Table lists 13 crystals of space group P2 with formation energy, effective electron mass, mean nearest-neighbour distance and band gap, calculated with PBEsol in VASP.

```
crystal,formation energy (eV/atom),electron mass (mₑ),mean nearest-neighbour distance (Å),band gap (eV)
Na6WPbO8,-1.7597,0.637,2.116,1.79
GeSn3O8,-1.7403,0.176,1.964,1.24
YTaNbInO8,-2.8478,1.857,1.962,3.38
SiGeSnSe6,-0.0876,0.082,2.352,0.32
GaCuW2O8,-1.9054,1.552,1.891,0.59
SiGeSnS6,-0.2201,0.218,2.198,1.08
Zn6AsP2Br3,-0.3744,0.412,2.364,0.41
TaAl2BiO8,-2.4121,0.556,1.910,1.56
K5NaSb2O8,-1.6398,0.416,2.208,1.87
K3Na3Sb2O8,-1.6440,0.392,2.173,2.03
SiGeO4,-2.2825,0.498,1.661,4.26
SiGeSnO6,-1.9321,0.495,1.692,2.90
HfGe2SnO8,-2.1732,0.291,1.920,2.31
```

Crystals with a higher formation energy mostly have a smaller effective electron mass. Exception: Na6WPbO8 has the higher formation energy (−1.7597 eV/atom vs −2.1732 eV/atom for HfGe2SnO8), but its effective electron mass is larger (0.637 mₑ vs 0.291 mₑ). Another exception: the formation energy of GaCuW2O8 is higher than that of SiGeO4 (−1.9054 eV/atom vs. −2.2825 eV/atom), yet the effective electron mass of GaCuW2O8 is larger (1.552 mₑ vs. 0.498 mₑ). 6 crystals contain germanium. Their mean effective electron mass is 0.293 mₑ, against 0.832 mₑ for the rest.